**Calculated change in volume per atom, distance to the site's neighbours and substitution energy for magnesium-doped crystals**

For 9 magnesium-doped crystals we computed the change in volume per atom, distance to the site's neighbours and substitution energy with PBEsol in VASP, and the results are collected in the table.

```
crystal    crystal structure                      defect  change in volume (%)  mean distance to neighbours (Å)  substitution energy (eV)
AlGa2AsP2               P3m1  Mg-doped, cell of 24 atoms                 0.990                            2.522                       1.0
GaAlAs2                 P3m1  Mg-doped, cell of 32 atoms                 0.845                            2.538                       0.7
Al3Ga3PN5               P3m1  Mg-doped, cell of 36 atoms                 0.672                            2.094                       0.6
LiAlS2                   R3m  Mg-doped, cell of 28 atoms                 1.228                            2.475                       0.2
In3SbAs2                  Cm  Mg-doped, cell of 24 atoms                −0.727                            2.684                      −0.1
CuBi               NiAs type  Mg-doped, cell of 32 atoms                −1.132                            2.790                      −0.3
TlCl               rock salt  Mg-doped, cell of 32 atoms                −2.350                            2.547                      −0.6
Y2ScInN4               I-4m2  Mg-doped, cell of 32 atoms                −0.714                            2.342                      −0.8
ZnCdO2                 P-4m2  Mg-doped, cell of 32 atoms                −1.964                            1.983                      −3.4
```

Most crystals with a higher substitution energy also show a larger change in volume per atom, but this holds as a tendency rather than a rule. Compare Mg-doped GaAlAs2 with Mg-doped LiAlS2. Although Mg-doped GaAlAs2 has a higher substitution energy (0.7 eV versus 0.2 eV), its change in volume per atom is smaller (0.845 % versus 1.228 %). The defects are neutral, and their energies refer to atoms exchanged with the pure elements.